Density of states near the Fermi level, lattice parameter a and bulk modulus across crystals of the CsCl type

Here are 13 crystals of the CsCl type with their density of states near the Fermi level, lattice parameter a and bulk modulus. The values come from r2SCAN calculations run in the unnamed plane-wave code.

```
crystal  DOS within 0.2 eV of the Fermi level (states/eV per atom)  a (Å)  bulk modulus (GPa)
TiRu                                                          0.24  3.067              230.16
MgAu                                                          0.26  3.270               92.12
MgPd                                                          0.41  3.157              102.69
LaAg                                                          0.85  3.816               54.89
ThAs                                                          0.79  3.650              101.40
ZnAg                                                          0.23  3.139              108.75
AlCo                                                          0.34  2.823              198.85
ScCu                                                          0.63  3.235               96.28
NiSi                                                          0.24  2.799              199.60
NbW                                                           0.60  3.227              243.81
LuAg                                                          0.54  3.537               81.52
ThP                                                           0.74  3.558              109.56
LaAl                                                          0.30  3.812               51.44
```

Going up in density of states near the Fermi level, the lattice parameter a mostly goes up as well: a higher density of states near the Fermi level tends to come with a larger lattice parameter a. ScCu and LaAl go against it. The density of states near the Fermi level of ScCu is higher than that of LaAl (0.63 states/eV per atom and 0.30 states/eV per atom), but the lattice parameter a of ScCu is smaller: 3.235 Å compared with 3.812 Å. The highest density of states near the Fermi level here belongs to LaAg, at 0.85 states/eV per atom. The lowest density of states near the Fermi level belongs to ZnAg, at 0.23 states/eV per atom.